For 10 crystals that contain zinc, we calculated the minimum direct gaps with PBEsol in GPAW 26.7.0, and the results are collected below. The mean atomic mass was worked out from the formula of each crystal, not from the calculations.

```
crystal	mean atomic mass (u)	minimum direct gap (eV)
Mg5ZnO6 (P-6m2)	23.6	2.845
TiZnO3 (R-3c)	32.2	2.488
MgZn4O5 (P3m1)	36.6	0.889
SrZnNF (P4/nmm)	46.5	1.369
ZnWO4 (F-43m)	52.2	5.168
Mg3Zn5Se4S4 (Pm)	52.7	1.792
KZnAs (P6_3/mmc)	59.8	0.415
ZnCdSe2 (Cm)	83.9	0.764
Zn2HgTe2Se (Imm2)	110.9	0.237
ZnCd3Te4 (P-43m)	114.1	0.784
```

The minimum direct gap and the mean atomic mass run roughly against each other in this table, in that a larger minimum direct gap usually comes with a lower mean atomic mass. This does not hold for ZnWO4 and TiZnO3. The minimum direct gap of ZnWO4 is larger (5.168 eV against 2.488 eV), but its mean atomic mass of 52.2 u is higher than the 32.2 u of TiZnO3.